Computed density, band gap and lattice parameter a of crystals with the rutile structure

For 10 crystals with the rutile structure, the density, band gap and lattice parameter a given here come from rev-vdW-DF2 calculations run in CP2K 2026.2. Values of mean atomic mass come from the chemical formula rather than from the calculations.

<table>
<tr><th>crystal</th><th>density (g/cm³)</th><th>mean atomic mass (u)</th><th>band gap (eV)</th><th>a (Å)</th></tr>
<tr><td>MgH2</td><td>1.4</td><td>9</td><td>3.7</td><td>4.5150</td></tr>
<tr><td>SiO2</td><td>4.2</td><td>20</td><td>5.0</td><td>4.2135</td></tr>
<tr><td>TiO2</td><td>4.2</td><td>27</td><td>1.8</td><td>4.6198</td></tr>
<tr><td>GeO2</td><td>5.9</td><td>35</td><td>1.0</td><td>4.4796</td></tr>
<tr><td>SnO2</td><td>6.5</td><td>50</td><td>0.4</td><td>4.8220</td></tr>
<tr><td>Zr2N</td><td>6.7</td><td>65</td><td>0.0</td><td>5.4262</td></tr>
<tr><td>IrS2</td><td>8.0</td><td>85</td><td>0.0</td><td>5.3445</td></tr>
<tr><td>IrSe2</td><td>9.2</td><td>117</td><td>0.0</td><td>5.6752</td></tr>
<tr><td>WO2</td><td>10.8</td><td>72</td><td>0.0</td><td>4.9581</td></tr>
<tr><td>IrO2</td><td>11.6</td><td>75</td><td>0.0</td><td>4.4955</td></tr>
</table>

The lattice parameters a span 4.2135 Å (SiO2) to 5.6752 Å (IrSe2). As a rule, though not strictly, the lattice parameter a falls as the band gap rises in this table.

SnO2 and IrO2 go against this tendency: SnO2 has the larger band gap (0.4 eV against 0.0 eV), yet its lattice parameter a is larger (4.8220 Å against 4.4955 Å). The lattice parameter a increases steadily through SiO2 4.2135 Å, GeO2 4.4796 Å, SnO2 4.8220 Å, where a single element descends its group. The 6 crystals that contain oxygen have a mean lattice parameter a of 4.5981 Å, the others one of 5.2402 Å.